Below are 12 crystals of space group P-6m2. Their maximum atomic spin moments come from PBE calculations run in GPAW. All structures used here come from an earlier relaxation with PBEsol. Mean atomic masses are given for comparison. They follow from the formula and are not an output of the calculations.

```json
[
  {"crystal": "V3Mn3Pb2", "max. spin moment of an atom (μB)": 1.27, "mean atomic mass (u)": 91.50},
  {"crystal": "AlCo3", "max. spin moment of an atom (μB)": 1.66, "mean atomic mass (u)": 50.95},
  {"crystal": "ZrHfFe4", "max. spin moment of an atom (μB)": 1.68, "mean atomic mass (u)": 82.18},
  {"crystal": "Co3Rh", "max. spin moment of an atom (μB)": 1.69, "mean atomic mass (u)": 69.93},
  {"crystal": "CoIr", "max. spin moment of an atom (μB)": 1.77, "mean atomic mass (u)": 125.58},
  {"crystal": "Fe2AsCl", "max. spin moment of an atom (μB)": 1.83, "mean atomic mass (u)": 55.52},
  {"crystal": "Mn3Fe3Sn2", "max. spin moment of an atom (μB)": 1.87, "mean atomic mass (u)": 71.22},
  {"crystal": "Mn2SiSn", "max. spin moment of an atom (μB)": 1.96, "mean atomic mass (u)": 64.17},
  {"crystal": "Fe2SnPb", "max. spin moment of an atom (μB)": 1.97, "mean atomic mass (u)": 109.40},
  {"crystal": "GaIn2FeS6", "max. spin moment of an atom (μB)": 2.04, "mean atomic mass (u)": 54.76},
  {"crystal": "Fe12SnPbBi2", "max. spin moment of an atom (μB)": 2.40, "mean atomic mass (u)": 88.38},
  {"crystal": "Mn2SeS", "max. spin moment of an atom (μB)": 3.56, "mean atomic mass (u)": 55.23}
]
```

Of the crystals in the table, Mn2SeS has the largest maximum atomic spin moment, 3.56 μB, and V3Mn3Pb2 the smallest, 1.27 μB. Sorted by maximum atomic spin moment, the crystals show no clear pattern in their mean atomic masses. A similar maximum atomic spin moment does not mean a similar mean atomic mass: Mn2SiSn and Fe2SnPb have maximum atomic spin moments of 1.96 μB and 1.97 μB but mean atomic masses of 64.17 u and 109.40 u.